Consider the following 10 films with (100) faces. Their ionisation energy and minimum direct gap were calculated using GPAW 26.7.0 at the WC level, and the results are given in the table. The crystal structures had been relaxed beforehand with PBE.

| crystal | crystal structure | film | ionisation energy (eV) | minimum direct gap (eV) |
|---|---|---|---|---|
| SiGe4(100) | C2/m | 11.6 Å, H-capped | 4.492 | 0.972 |
| AlGaO3(100) | C2/m | 11.8 Å | 7.023 | 2.848 |
| Li3PSe2S2(100) | P-42_1m | 15.4 Å | 5.914 | 1.833 |
| TiO2(100) | rutile | 11.6 Å | 7.644 | 1.913 |
| KNaSe(100) | Pnma | 8.1 Å | 3.442 | 1.768 |
| AlGa2Sb2As(100) | Imm2 | 8.6 Å | 4.604 | 0.515 |
| SnSiO4(100) | – | 9 Å, O at the surface | 7.245 | 1.661 |
| Ga3SbAsP(100) | Imm2 | 8.2 Å | 4.694 | 0.615 |
| Si2GeC(100) | Pmn2_1 | 3.4 Å | 4.854 | 1.048 |
| BiF3(100) | Pnma | 9.8 Å | 7.335 | 4.321 |

Crystals with a higher ionisation energy tend, on the whole, to have a larger minimum direct gap as well. This does not hold for every pair. Although the ionisation energy of Ga3SbAsP(100) (4.694 eV) is higher than that of KNaSe(100) (3.442 eV), the minimum direct gap of Ga3SbAsP(100) is smaller: 0.615 eV against 1.768 eV. The minimum direct gap is largest for BiF3(100) (4.321 eV) and smallest for AlGa2Sb2As(100) (0.515 eV).